# Distance to the site's neighbours and change in volume per atom of point defects in crystals that contain carbon

This table holds calculated values for 13 point defects in crystals that contain carbon. It gives their distance to the site's neighbours and change in volume per atom. r2SCAN in VASP 6.6.1 was used.

```
crystal    crystal structure                                           defect  mean distance to neighbours (Å)  change in volume (%)
Hf3W3C5                   Cm                                         11.1% Ta                           2.2006                  −0.7
Si4SnC5                  R3m                        N-doped, cell of 40 atoms                           1.9586                  −0.4
TiTaC2                  R-3m                        N-doped, cell of 28 atoms                           2.2205                  −0.3
HfNbWC3                 P3m1                                          8.33% N                           2.3218                   0.0
Si5SnC6                   Cm                       Ge-doped, cell of 24 atoms                           1.9688                   1.2
Nb2PC               P6_3/mmc                                           25% As                           2.6801                   1.3
TaNbVC3                 P3m1                       Zr-doped, cell of 24 atoms                           2.2734                   1.3
Hf2InC              P6_3/mmc                                            25% B                           2.3097                   1.8
VMoC                      Cm  25% Nb, +1% biaxial strain in the (11-20) plane                           2.1452                   1.9
Hf2TaNbC4               C2/m                                            25% Y                           2.4129                   3.0
Nb3AlCN3                Pmm2                        P-doped, cell of 32 atoms                           2.4006                   3.6
Zr2Al4C5                R-3m                                           25% Cd                           2.3529                   6.6
Zr3C2                    R3m                                           25% Si                           2.8713                   6.9
```

The largest value of the distance to the site's neighbours is 2.8713 Å, for Zr3C2 with 25% Si. The smallest is 1.9586 Å, for N-doped Si4SnC5. The distance to the site's neighbours and the change in volume per atom tend to rise together. A larger distance to the site's neighbours mostly goes with a larger change in volume per atom. The tendency does not hold for HfNbWC3 with 8.33% N and VMoC with 25% Nb. The distance to the site's neighbours of HfNbWC3 with 8.33% N is larger (2.3218 Å, against 2.1452 Å for VMoC with 25% Nb). Its change in volume per atom is smaller (0.0 %, against 1.9 %). Compare HfNbWC3 with 8.33% N (distance to the site's neighbours 2.3218 Å) with Zr2Al4C5 with 25% Cd (distance to the site's neighbours 2.3529 Å). The distance to the site's neighbours is nearly the same. The change in volume per atom is not: 0.0 % against 6.6 %.